Summary of maximum gap near the Fermi level, change in volume per atom, distance to the site's neighbours and maximum atomic spin moment across point defects in crystals that contain oxygen

Entries: 11 point defects in crystals that contain oxygen. Columns: maximum gap near the Fermi level, change in volume per atom, distance to the site's neighbours and maximum atomic spin moment, as calculated with PBE in the unnamed code.

```json
[
  {"crystal": "Mg2SiSnO6", "crystal structure": "R3", "defect": "Al-doped, cell of 70 atoms", "max. gap near the Fermi level (eV)": 3.42, "change in volume (%)": 0.74, "mean distance to neighbours (Å)": 1.94, "max. spin moment of an atom (μB)": 0.040},
  {"crystal": "ScInSi2O7", "crystal structure": "C2", "defect": "Mg-doped, cell of 44 atoms", "max. gap near the Fermi level (eV)": 3.60, "change in volume (%)": -0.62, "mean distance to neighbours (Å)": 2.17, "max. spin moment of an atom (μB)": 0.109},
  {"crystal": "Li2GeO3", "crystal structure": "Cmc2_1", "defect": "Cl-doped, cell of 36 atoms", "max. gap near the Fermi level (eV)": 2.48, "change in volume (%)": 5.47, "mean distance to neighbours (Å)": 2.34, "max. spin moment of an atom (μB)": 0.128},
  {"crystal": "Sc2O3", "crystal structure": "R-3c", "defect": "25% Pb", "max. gap near the Fermi level (eV)": 2.82, "change in volume (%)": 8.61, "mean distance to neighbours (Å)": 2.43, "max. spin moment of an atom (μB)": 0.169},
  {"crystal": "SnO2", "crystal structure": "P3_121", "defect": "11.1% Ga", "max. gap near the Fermi level (eV)": 1.78, "change in volume (%)": -2.48, "mean distance to neighbours (Å)": 1.86, "max. spin moment of an atom (μB)": 0.197},
  {"crystal": "SiO2", "crystal structure": "rutile", "defect": "P-doped, +1% biaxial strain in the (001) plane, cell of 24 atoms", "max. gap near the Fermi level (eV)": 1.37, "change in volume (%)": 4.06, "mean distance to neighbours (Å)": 2.05, "max. spin moment of an atom (μB)": 0.295},
  {"crystal": "Ta2O5", "crystal structure": "Cmmm", "defect": "N-doped, +1.5% biaxial strain in the (001) plane, cell of 28 atoms", "max. gap near the Fermi level (eV)": 1.07, "change in volume (%)": 0.18, "mean distance to neighbours (Å)": 1.97, "max. spin moment of an atom (μB)": 0.529},
  {"crystal": "AlGaO3", "crystal structure": "R32", "defect": "16.7% N", "max. gap near the Fermi level (eV)": 2.36, "change in volume (%)": 2.18, "mean distance to neighbours (Å)": 2.01, "max. spin moment of an atom (μB)": 0.558},
  {"crystal": "Li2PNO6", "crystal structure": "R32", "defect": "12.5% Pt", "max. gap near the Fermi level (eV)": 0.60, "change in volume (%)": 3.13, "mean distance to neighbours (Å)": 2.40, "max. spin moment of an atom (μB)": 0.725},
  {"crystal": "Na2FeO4", "crystal structure": "Cmcm", "defect": "25% Mg", "max. gap near the Fermi level (eV)": 0.47, "change in volume (%)": -9.15, "mean distance to neighbours (Å)": 2.12, "max. spin moment of an atom (μB)": 0.899},
  {"crystal": "NaLiTaNbO6", "crystal structure": "R3", "defect": "Co-doped, cell of 40 atoms", "max. gap near the Fermi level (eV)": 1.41, "change in volume (%)": -0.03, "mean distance to neighbours (Å)": 2.21, "max. spin moment of an atom (μB)": 1.984}
]
```

Mg-doped ScInSi2O7 has the largest maximum gap near the Fermi level (3.60 eV), Na2FeO4 with 25% Mg the smallest (0.47 eV). As a rule, though not without exceptions, a crystal with a larger maximum atomic spin moment has a smaller maximum gap near the Fermi level. AlGaO3 with 16.7% N and P-doped SiO2 run against this: AlGaO3 with 16.7% N has the larger maximum atomic spin moment (0.558 μB against 0.295 μB), yet its maximum gap near the Fermi level is larger, 2.36 eV against 1.37 eV. Co-doped NaLiTaNbO6 against N-doped Ta2O5 breaks the tendency too. The maximum atomic spin moment of Co-doped NaLiTaNbO6 is larger (1.984 μB vs. 0.529 μB), but its maximum gap near the Fermi level, 1.41 eV, is larger than the 1.07 eV of N-doped Ta2O5. The mean maximum gap near the Fermi level is 2.80 eV among the 3 crystals that contain silicon and 1.62 eV among the rest.